For 12 crystals that contain sulfur, the elastic constant C11 and elastic constant C12 were calculated with Quantum ESPRESSO at the rev-vdW-DF2 level and are given in the table.

```
crystal	structure	C11 (GPa)	C12 (GPa)
In2SeS	R3m	68	21
WS2	P6_3/mmc	242	53
AlSnPS	P3m1	104	26
MoS2	P6_3/mmc	221	55
AlSiPS	P3m1	136	30
MoSeS	P3m1	179	8
Al2SeS	R3m	100	26
WMoS4	P-6m2	234	55
SnSeS	P3m1	109	31
HfSeS	P3m1	132	27
WS2	R3m	244	55
ZrS2	CdI2 type	134	26
```

The elastic constant C12 and the elastic constant C11 tend to increase together: crystals with a higher elastic constant C12 mostly have a higher elastic constant C11. SnSeS has a higher elastic constant C12 than MoSeS (31 GPa against 8 GPa), but its elastic constant C11 is lower (109 GPa against 179 GPa). MoS2 and WS2 (P6_3/mmc) form another exception. Although MoS2 has a higher elastic constant C12 than WS2 (P6_3/mmc) (55 GPa and 53 GPa), the elastic constant C11 of MoS2 (221 GPa) is lower than that of WS2 (P6_3/mmc) (242 GPa).